**Calculated Young's modulus and longitudinal speed of sound for a set of crystals that contain selenium**

Below are 9 crystals that contain selenium with their Young's modulus and longitudinal speed of sound. The values were calculated with SevenNet-l3i5, using SevenNet 0.13.0.

| crystal | structure | Young's modulus (GPa) | longitudinal speed of sound (km/s) |
|---|---|---|---|
| Zn2CdHg3Se6 | P3m1 | 39 | 3.17 |
| NaAgSe | P4/mmm | 26 | 3.21 |
| AlGaIn2Se6 | P-6m2 | 42 | 3.73 |
| MnSe | zinc blende | 16 | 3.87 |
| HfGeSe4 | I4_1/a | 60 | 3.89 |
| Zn4Te2SeS | Amm2 | 54 | 3.98 |
| Mg2ZnCdSe4 | C2/m | 46 | 4.08 |
| Gd2SeO | R-3m | 118 | 4.40 |
| Mg3Se2S | Imm2 | 46 | 4.96 |

The longitudinal speed of sound ranges from 3.17 km/s for Zn2CdHg3Se6 to 4.96 km/s for Mg3Se2S. As a tendency, a higher longitudinal speed of sound goes with a higher Young's modulus. Compare Mg3Se2S with HfGeSe4: longitudinal speed of sound 4.96 km/s against 3.89 km/s, Young's modulus 46 GPa against 60 GPa. The longitudinal speed of sound of Mg3Se2S is higher, and still its Young's modulus is lower. Close in longitudinal speed of sound (3.87 km/s for MnSe, 3.89 km/s for HfGeSe4), the two differ clearly in Young's modulus: 16 GPa and 60 GPa.